Using GPAW with HSE06@PBE, we calculated the band gaps of 8 crystals that contain phosphorus. The table summarizes the values. Before these calculations, the structures were relaxed with r2SCAN. No calculation was needed for the mean atomic mass, since it follows from the formula.

| crystal | structure | mean atomic mass (u) | band gap (eV) |
|---|---|---|---|
| Ga3Sb2P | Imm2 | 80.61 | 0.78 |
| AlGaIn3As3P2 | Cm | 72.79 | 1.10 |
| Al4SbAsP2 | P-42m | 45.82 | 1.20 |
| AlInP2 | P3m1 | 50.94 | 2.16 |
| Zr2As3PS12 | Pm | 45.72 | 2.17 |
| AlIn2P3 | Cc | 58.26 | 2.17 |
| AlGa2P3 | I-4m2 | 43.23 | 2.28 |
| KInP2S7 | C2 | 40.03 | 3.13 |

The largest band gap in the table belongs to KInP2S7 (3.13 eV), and the smallest belongs to Ga3Sb2P (0.78 eV). In most cases, a higher mean atomic mass goes together with a smaller band gap. Comparing AlIn2P3 with Al4SbAsP2 shows an exception. The mean atomic mass of AlIn2P3 is higher (58.26 u against 45.82 u), while its band gap is larger (2.17 eV against 1.20 eV). Although Al4SbAsP2 and Zr2As3PS12 share almost the same mean atomic mass (45.82 u against 45.72 u), the band gap of Al4SbAsP2 is 1.20 eV and that of Zr2As3PS12 is 2.17 eV. Splitting the table by whether the crystals contain gallium gives 3 crystals with a mean band gap of 1.39 eV, and a mean of 2.17 eV for the rest.